Table of electron affinity and band gap, calculated with optB88-vdW in SIESTA, covering 11 films that contain oxygen. Before these runs the structures were relaxed with a different method, r2SCAN.

```json
[
  {"crystal": "LaZnSbO(100)", "crystal structure": "P4/nmm", "film": "4.2 Å", "electron affinity (eV)": 2.892, "band gap (eV)": 0.673},
  {"crystal": "Y2O3(0001)", "crystal structure": "P-3m1", "film": "11.6 Å", "electron affinity (eV)": 2.200, "band gap (eV)": 4.249},
  {"crystal": "TaNO(001)", "crystal structure": "C2/m", "film": "19.2 Å", "electron affinity (eV)": 4.420, "band gap (eV)": 1.738},
  {"crystal": "TaInO4(001)", "crystal structure": "P2/c", "film": "5.2 Å", "electron affinity (eV)": 4.232, "band gap (eV)": 2.665},
  {"crystal": "YClO(100)", "crystal structure": "P4/nmm", "film": "9.7 Å", "electron affinity (eV)": 1.598, "band gap (eV)": 4.428},
  {"crystal": "MgZnO2(010)", "crystal structure": "Pmc2_1", "film": "16.8 Å", "electron affinity (eV)": 3.217, "band gap (eV)": 1.844},
  {"crystal": "MgHf2O5(001)", "crystal structure": "Cmcm", "film": "5.2 Å", "electron affinity (eV)": 2.108, "band gap (eV)": 3.424},
  {"crystal": "Ba2MgSO6(110)", "crystal structure": "Fm-3m", "film": "8.2 Å", "electron affinity (eV)": 3.629, "band gap (eV)": 1.136},
  {"crystal": "Sr2TiSnO6(100)", "crystal structure": "P4/mbm", "film": "11.3 Å", "electron affinity (eV)": 3.873, "band gap (eV)": 2.314},
  {"crystal": "NbNiO4(001)", "crystal structure": "P2/c", "film": "5.0 Å", "electron affinity (eV)": 6.470, "band gap (eV)": 0.258},
  {"crystal": "Al4CO4(010)", "crystal structure": "Cmc2_1", "film": "8.6 Å", "electron affinity (eV)": 5.209, "band gap (eV)": 0.478}
]
```

The band gap broadly runs against the electron affinity: a larger electron affinity usually comes with a smaller band gap. Compare TaInO4(001) with LaZnSbO(100): TaInO4(001) has the larger electron affinity (4.232 eV against 2.892 eV) but the larger band gap (2.665 eV against 0.673 eV). Range of electron affinity: from 1.598 eV for YClO(100) up to 6.470 eV for NbNiO4(001).